The density of states near the Fermi level and mean nearest-neighbour distance in this table were calculated for 11 single layers with PBEsol. The calculations were run in VASP 6.6.1.

| crystal | DOS within 0.2 eV of the Fermi level (states/eV per atom) | mean nearest-neighbour distance (Å) |
|---|---|---|
| PdBr2 | 1.97 | 2.6009 |
| TiPbTe2Se2 | 0.50 | 2.6538 |
| AgF | 0.43 | 2.3568 |
| Nb3SnSe2S6 | 0.39 | 2.4928 |
| LaI2 | 0.37 | 3.3170 |
| LiTa2S4 | 0.35 | 2.4686 |
| Ta2SnS6 | 0.20 | 2.4940 |
| Zr2SnTeSe3S2 | 0.20 | 2.6296 |
| Ti3SeS5 | 0.20 | 2.4041 |
| Hf2TeSe2S | 0.15 | 2.6187 |
| LuTaSe2S2 | 0.14 | 2.5116 |

Of all entries, LuTaSe2S2 has the lowest density of states near the Fermi level at 0.14 states/eV per atom, and PdBr2 the highest at 1.97 states/eV per atom. In this table, the density of states near the Fermi level and the mean nearest-neighbour distance show no clear relation to each other. Averaged over the 7 crystals that contain sulfur, the density of states near the Fermi level is 0.23 states/eV per atom, compared with 0.82 states/eV per atom for the rest.